This table collects calculated minimum direct gaps for 10 crystals with the wurtzite structure. The calculations were carried out in PySCF 2.15.1 with HSE06. The crystal structures had already been relaxed with PBEsol before these calculations were done. It should be said that the mean atomic mass is taken from the formula and is not an output of the calculations.

| crystal | minimum direct gap (eV) | mean atomic mass (u) |
|---|---|---|
| AuI | 0.3 | 162 |
| CdSe | 1.3 | 96 |
| GeSe | 1.4 | 76 |
| CuCl | 1.6 | 49 |
| AgI | 2.0 | 117 |
| CuI | 2.1 | 95 |
| GaN | 3.0 | 42 |
| AlP | 3.3 | 29 |
| LiI | 5.2 | 67 |
| BN | 10.0 | 12 |

Of the crystals in the table, BN has the largest minimum direct gap (10.0 eV) and AuI has the smallest minimum direct gap (0.3 eV). In most cases a higher mean atomic mass goes with a smaller minimum direct gap. AgI goes against this. Its mean atomic mass is higher than that of GeSe (117 u against 76 u), yet its minimum direct gap is larger (2.0 eV against 1.4 eV). The minimum direct gap decreases steadily along the series CuI 2.1 eV, AgI 2.0 eV, AuI 0.3 eV, in which a single element is swapped for the one below it in the periodic table.